Density of states near the Fermi level and mean nearest-neighbour distance in crystals that contain selenium

This table covers 12 crystals that contain selenium. It gives their density of states near the Fermi level and mean nearest-neighbour distance, calculated with PBEsol. The program was Quantum ESPRESSO.

```
crystal     structure  DOS within 0.2 eV of the Fermi level (states/eV per atom)  mean nearest-neighbour distance (Å)
SnPbSeO2       P4/mmm                                                       0.08                               2.3514
Cu3SbSe4        I-42m                                                       0.33                               2.4029
CdHgTeSe       P4/mmm                                                       0.37                               2.9122
NiSe              R3m                                                       0.52                               2.3409
Nb2Se5         I4/mmm                                                       0.53                               2.4294
TiCoCu2Se4      I-42m                                                       0.54                               2.3569
ZrNbTe2Se2       P2/m                                                       0.57                               2.6836
Cu3AsSe3S         R3m                                                       0.61                               2.3520
MnSe        NiAs type                                                       0.74                               2.5997
Sr2FeWSe6       Fm-3m                                                       0.78                               2.6534
CoSbSe3          P4mm                                                       0.81                               2.4076
V2SeO2         I4_1md                                                       0.83                               1.9759
```

No consistent relation between the density of states near the Fermi level and the mean nearest-neighbour distance appears in this set. Of all entries, V2SeO2 has the highest density of states near the Fermi level: 0.83 states/eV per atom. At the other end is SnPbSeO2, with 0.08 states/eV per atom.